## Crystals that contain tin: volume per atom and density

For 10 crystals that contain tin, I give the volume per atom and density below. These are calculated values, obtained with PBE as implemented in VASP. The mean atomic mass is not a calculated result. It follows directly from the formula.

```
crystal                     volume per atom (Å³)  density (g/cm³)  mean atomic mass (u)
Cs2SnI6 (Fm-3m)                             48.5             4.36                127.33
TlSnCl3 (cubic perovskite)                  34.7             4.12                 85.89
Li2Y2Sn (P6/mmm)                            31.1             3.31                 62.08
SiGe3Sn2 (I4/mmm)                           26.8             4.99                 80.57
SnSe (P4/mmm)                               25.0             6.57                 98.84
BeSn2 (P-3m1)                               21.6             6.33                 82.14
Sn3S5 (P4/mmm)                              20.9             5.14                 64.55
Ba2CeSnO6 (Fm-3m)                           16.4             6.38                 62.95
Cd2SnO4 (spinel)                            14.5             6.66                 58.22
SnH7 (F-43m)                                 8.1             3.21                 15.72
```

As a rule, the mean atomic mass is higher where the volume per atom is larger, with some exceptions. Compare Li2Y2Sn with BeSn2: Li2Y2Sn has the larger volume per atom (31.1 Å³ versus 21.6 Å³), but a mean atomic mass (62.08 u) that is lower than that of BeSn2 (82.14 u). Of all entries, Cs2SnI6 shows the largest volume per atom, 48.5 Å³. At the other end is SnH7, with 8.1 Å³.